## Calculated minimum direct gaps for crystals of space group P-43m

HSE06 calculations in PySCF supply the minimum direct gaps for the 10 crystals of space group P-43m of this table. Structural relaxation preceded these calculations and used PBEsol. No calculation is needed for the mean atomic mass, which the formula fixes.

```
crystal   mean atomic mass (u)  minimum direct gap (eV)
SiC7                        14                     4.41
NbCu3S4                     51                     3.06
NbCu3Se4                    75                     2.62
Cu4SO                       50                     1.98
B4SbAs3                     49                     1.82
AlIn3N4                     53                     1.51
Al4SbAs3                    57                     1.40
VCu3Te4                     94                     1.39
Ag4BrN                      88                     1.23
Ga4SbAs3                    78                     0.68
```

The minimum direct gap mostly falls as the mean atomic mass rises across the table. NbCu3S4 runs against this: its mean atomic mass is higher than that of B4SbAs3 (51 u against 49 u), yet its minimum direct gap is larger (3.06 eV against 1.82 eV). Averaged over the 3 crystals that contain antimony, the minimum direct gap is 1.30 eV, against 2.31 eV for the rest.